**The maximum gap near the Fermi level and maximum atomic spin moment of point defects in crystals that contain boron from calculation**

Listed below are the maximum gap near the Fermi level and maximum atomic spin moment of 6 point defects in crystals that contain boron. All values were calculated with PBEsol+D3(BJ) in GPAW. Prior to these calculations, the structures were relaxed with r2SCAN.

\begin{tabular}{lrrrr}
\hline
crystal & crystal structure & defect & max. gap near the Fermi level (eV) & max. spin moment of an atom (μB) \\
\hline
BP & zinc blende & B-on-P antisite, cell of 54 atoms & 0.94 & 0.0 \\
AlBN2 & P3m1 & N vacancy (next to 1 B), cell of 35 atoms & 2.69 & 0.1 \\
BPS4 & I-4 & Ge-doped, cell of 30 atoms & 1.68 & 0.1 \\
Al2BP3 & P3m1 & B vacancy, cell of 23 atoms & 0.51 & 0.2 \\
BN & – & Ge-doped, sheet, cell of 32 atoms & 2.58 & 0.2 \\
RbMgBO3 & P6\_3/mmc & Ge-doped, cell of 36 atoms & 2.46 & 0.2 \\
\hline
\end{tabular}

In this set, the maximum gap near the Fermi level does not follow the maximum atomic spin moment in any clear way.